The mean nearest-neighbour distance, density and formation energy of crystals of four elements

Using VASP and the r2SCAN method, we computed the mean nearest-neighbour distance, density and formation energy for 13 crystals of four elements, and the table gathers them in one place.

\begin{tabular}{lrrrr}
\hline
crystal & structure & mean nearest-neighbour distance (Å) & density (g/cm³) & formation energy (eV/atom) \\
\hline
HfNbW4C6 & P3m1 & 2.190 & 13.7 & -0.13 \\
CuSnPF & P4/mmm & 2.246 & 5.6 & -0.73 \\
MgZnCd2O4 & Pmmm & 2.259 & 6.7 & -1.64 \\
Co2NiPdSi4 & P1 & 2.340 & 7.1 & -0.37 \\
Zr2TiTaSi8 & Amm2 & 2.531 & 5.6 & -0.52 \\
HfVW2Si4 & Pmm2 & 2.546 & 9.8 & -0.13 \\
Zn4Hg5Te6S3 & P1 & 2.561 & 6.7 & -0.36 \\
TiIrRuW & P4mm & 2.576 & 14.4 & -0.23 \\
Y3InP2N2 & P4/mmm & 2.624 & 5.2 & -1.10 \\
Hg5TeSe2S2 & I-4m2 & 2.651 & 7.7 & -0.20 \\
La2BeSb2S & P-6m2 & 2.709 & 4.5 & -0.87 \\
ZnSn2Pb3Se6 & P4mm & 2.782 & 7.0 & -0.52 \\
Pb4Te2SeS & Pmmm & 3.145 & 7.8 & -0.53 \\
\hline
\end{tabular}

There is a general tendency in the table for a higher density to go along with a higher formation energy. The tendency does not hold everywhere. Compared with Zn4Hg5Te6S3, Pb4Te2SeS has a higher density (7.8 g/cm³ against 6.7 g/cm³) but a lower formation energy (-0.53 eV/atom against -0.36 eV/atom). Likewise, when MgZnCd2O4 is compared with CuSnPF, the density is higher for MgZnCd2O4 (6.7 g/cm³, against 5.6 g/cm³ for CuSnPF), but the formation energy of MgZnCd2O4 is lower than that of CuSnPF, with -1.64 eV/atom against -0.73 eV/atom. The 3 crystals that contain tungsten have a mean formation energy of -0.16 eV/atom, while the rest average -0.68 eV/atom.